Calculations with HSE06@PBE in GPAW 26.7.0 supplied the band gap and ionisation energy of the 10 films that contain calcium shown in the table. The geometries used here come from an earlier relaxation with PBEsol.

| crystal | crystal structure | film | band gap (eV) | ionisation energy (eV) |
|---|---|---|---|---|
| Ca4SbPO(100) | I4mm | 9.1 Å | 0.713 | 2.873 |
| CaLiP(10-10) | P-62m | 6.0 Å | 1.292 | 3.437 |
| CaGeN2(110) | I-42d | 5.7 Å | 2.885 | 5.200 |
| CaMgS2(11-20) | R-3m | 3.8 Å | 3.570 | 5.739 |
| CaMgO2(10-10) | R-3m | 5.5 Å | 3.726 | 5.770 |
| CaMgO4(001) | P2_1/c | 7.7 Å | 4.856 | 5.957 |
| CaPbF4(010) | P2_1/m | 7.5 Å | 6.111 | 7.719 |
| CaLi2GeO4(100) | I-42m | 10.3 Å | 5.343 | 8.371 |
| SrCa2F6(100) | I4/mmm | 7.8 Å | 7.636 | 8.529 |
| CaCdF4(100) | C2/m | 12.5 Å | 6.489 | 9.700 |

The band gap is largest for SrCa2F6(100), with 7.636 eV, and smallest for Ca4SbPO(100), with 0.713 eV. In most pairs of crystals, the one whose band gap is larger also has the higher ionisation energy. Take CaPbF4(010) and CaLi2GeO4(100). The band gap of CaPbF4(010) is larger, 6.111 eV against 5.343 eV, but its ionisation energy, 7.719 eV, is lower than that of CaLi2GeO4(100), 8.371 eV. A mean band gap of 6.745 eV applies to the 3 crystals that contain fluorine, while the rest average 3.198 eV.